**Calculated refractive index at 589 nm, extinction coefficient at 193 nm, mean nearest-neighbour distance and refractive index at 193 nm of crystals of space group P4_2/mnm**

The values in this table are calculated refractive index at 589 nm, extinction coefficient at 193 nm, mean nearest-neighbour distance and refractive index at 193 nm for 7 crystals of space group P4_2/mnm, obtained with PBEsol as implemented in VASP 6.6.1.

<table>
<tr><th>crystal</th><th>refractive index at 589 nm</th><th>extinction coefficient at 193 nm</th><th>mean nearest-neighbour distance (Å)</th><th>refractive index at 193 nm</th></tr>
<tr><td>In3Os</td><td>4.71</td><td>2.522</td><td>2.6636</td><td>0.95</td></tr>
<tr><td>In3Fe</td><td>5.56</td><td>2.323</td><td>2.5929</td><td>0.55</td></tr>
<tr><td>BeS</td><td>2.48</td><td>1.984</td><td>2.0769</td><td>3.76</td></tr>
<tr><td>KO</td><td>1.76</td><td>0.275</td><td>2.0352</td><td>1.68</td></tr>
<tr><td>Ta2PdO6</td><td>2.44</td><td>1.325</td><td>2.0013</td><td>1.95</td></tr>
<tr><td>LiO</td><td>1.69</td><td>0.074</td><td>1.7101</td><td>2.12</td></tr>
<tr><td>BeO</td><td>1.75</td><td>0.000</td><td>1.6180</td><td>1.95</td></tr>
</table>

Where the mean nearest-neighbour distance is larger, the extinction coefficient at 193 nm is mostly higher too. KO departs from this pattern relative to Ta2PdO6. Its mean nearest-neighbour distance is larger, 2.0352 Å against 2.0013 Å, while its extinction coefficient at 193 nm is lower, 0.275 against 1.325. Of all entries, In3Os has the largest mean nearest-neighbour distance (2.6636 Å) and BeO the smallest (1.6180 Å).